## Results for point defects in crystals that contain sulfur: calculated outward shift of the neighbours and gap between filled and empty levels

Calculations with r2SCAN in VASP provided the outward shift of the neighbours and gap between filled and empty levels of 11 point defects in crystals that contain sulfur, which are presented in the following table.

```
crystal,crystal structure,defect,mean outward shift of neighbours (Å),gap between filled and empty levels (eV)
ZnCd2SeS2,P3m1,"Se vacancy, cell of 23 atoms",-0.3,1.628
Zn5TeSeS3,Imm2,"Zn vacancy (site 2 of 5), cell of 29 atoms",-0.3,0.697
K2Sb4S7,C2/c,"Sb-on-K antisite, cell of 26 atoms",-0.1,0.000
BeCd3Se2S2,P3m1,"S-on-Se antisite (next to 3 Be and 1 Cd), cell of 32 atoms",-0.1,1.339
MgSn2Se2S,P-3m1,"S vacancy, cell of 23 atoms",-0.1,0.454
Zn2Cd2Se3S,Pm,"Se vacancy (site 3 of 3), cell of 31 atoms",-0.1,1.711
ScBiSO2,P-6m2,"O vacancy (4-fold site), cell of 29 atoms",-0.1,1.011
Sr4Se3S,Pm-3m,"S vacancy, cell of 31 atoms",0.0,0.244
ZnCd3S4,Cm,"S-on-Cd antisite (site 2 of 3), cell of 32 atoms",0.2,1.406
Zn4Te2SeS,P-42m,"Te-on-S antisite, cell of 32 atoms",0.2,1.561
Hg3Te2S,P3m1,"Te vacancy (site 1 of 2), cell of 23 atoms",0.6,0.000
```

Averaged over the 4 crystals that contain cadmium, the gap between filled and empty levels is 1.521 eV. The remaining crystals average 0.567 eV. No consistent tendency in the outward shift of the neighbours can be read from the gap between filled and empty levels for this set of crystals.